For 10 crystals that contain rubidium I calculated the formation energy, band gap, density and effective hole mass with PBEsol, using GPAW, and collected the results below.

| crystal | structure | formation energy (eV/atom) | band gap (eV) | density (g/cm³) | hole mass (mₑ) |
|---|---|---|---|---|---|
| RbK5Br6 | C2/m | -1.86 | 4.33 | 2.943 | 1.27 |
| Rb3I2Br | P4/mmm | -1.70 | 3.33 | 4.202 | 0.90 |
| RbSr2AsI2 | P-6m2 | -1.47 | 0.81 | 4.272 | 0.76 |
| Rb2CdPbBr6 | P4/mmm | -1.33 | 0.47 | 4.399 | 0.18 |
| RbLiS | P4/nmm | -1.23 | 2.86 | 3.002 | 1.04 |
| Rb2Li2SeS | Pmm2 | -1.21 | 2.54 | 3.356 | 1.03 |
| Rb2Li2SeS | P4mm | -1.21 | 2.58 | 3.358 | 0.97 |
| Rb2AgSbBr6 | Fm-3m | -1.17 | 0.60 | 4.345 | 0.30 |
| CsRbCu2S4 | Amm2 | -0.58 | 0.79 | 3.003 | 2.24 |
| RbInH4 | I-4m2 | -0.04 | 3.18 | 3.138 | 0.83 |

Effective hole mass and density tend to move in opposite directions here. The crystals with a larger effective hole mass mostly show a lower density. Compare Rb2Li2SeS (P4mm) and RbInH4: Rb2Li2SeS (P4mm) has an effective hole mass of 0.97 mₑ and RbInH4 one of 0.83 mₑ, so Rb2Li2SeS (P4mm) has the larger effective hole mass. Its density is higher, though: 3.358 g/cm³ for Rb2Li2SeS (P4mm), 3.138 g/cm³ for RbInH4. The density runs from 2.943 g/cm³ for RbK5Br6 up to 4.399 g/cm³ for Rb2CdPbBr6. 4 of the crystals contain sulfur. Their density averages 3.180 g/cm³, while the others come to 3.883 g/cm³.

With PBEsol, calculated band gaps are typically on the small side compared with measurement.